## Survey of volume per atom and band gap across crystals of space group P6_3/mmc that contain selenium

This table gives the volume per atom and band gap of 10 crystals of space group P6_3/mmc that contain selenium. The values are results of calculations with PBEsol in VASP 6.6.1.

```
crystal  volume per atom (Å³)  band gap (eV)
LaSeF                    20.4          1.560
PbSe                     34.9          1.042
AlAgSe2                  22.8          0.882
AlCuSe2                  21.7          0.868
LiTaSe2                  17.6          0.631
NaNbSe2                  20.0          0.476
CuSe                     19.5          0.000
HgSe                     28.1          0.000
AlInSe3                  24.1          0.000
BaZrSe3                  27.1          0.000
```

For these crystals, the band gap and the volume per atom appear to be unrelated.